Results for crystals that contain phosphorus: density and mean nearest-neighbour distance

We computed density and mean nearest-neighbour distance with PET-MAD-S 1.6 in UPET for 15 crystals that contain phosphorus, and the table gives the results. The mean atomic mass column is not a result of the calculations but follows from the formula.

```
crystal     structure  density (g/cm³)  mean atomic mass (u)  mean nearest-neighbour distance (Å)
Al4As3PO16        I-4            2.643                 25.82                               1.6560
InBPN            P3m1            5.113                 42.65                               1.8166
Ga2InB2P5       I-4m2            4.117                 43.08                               2.1872
Ag3SnP7        P2_1/m            4.931                 59.92                               2.3155
AlGa2AsP2      C222_1            3.972                 50.55                               2.3815
Al3InP4            Pm            3.050                 39.96                               2.3869
TaV2MoP4        P-6m2            7.373                 62.84                               2.4204
Al2In2AsP3       Pmm2            3.975                 56.43                               2.4374
AlIn2P3          P3m1            4.045                 58.26                               2.4563
Ga4Sb2AsP        P3m1            5.188                 78.54                               2.4905
Ga3Sb2P         I-4m2            5.187                 80.61                               2.5337
Ta2Nb4AsP5         Cm            8.256                 80.28                               2.5418
Li2PbAsP         P4mm            5.076                 65.40                               2.5962
In4SbP3         P-43m            5.026                 84.25                               2.6059
Al2BiP           R-3m            5.925                 73.48                               2.6489
```

The mean nearest-neighbour distance runs from 1.6560 Å for Al4As3PO16 up to 2.6489 Å for Al2BiP. The mean atomic mass and the mean nearest-neighbour distance move in the same direction for most of these crystals, with a higher mean atomic mass generally meaning a larger mean nearest-neighbour distance. Look at Ga3Sb2P and Al2BiP to see that the rule is not strict: Ga3Sb2P has a higher mean atomic mass (80.61 u against 73.48 u), but a smaller mean nearest-neighbour distance (2.5337 Å against 2.6489 Å).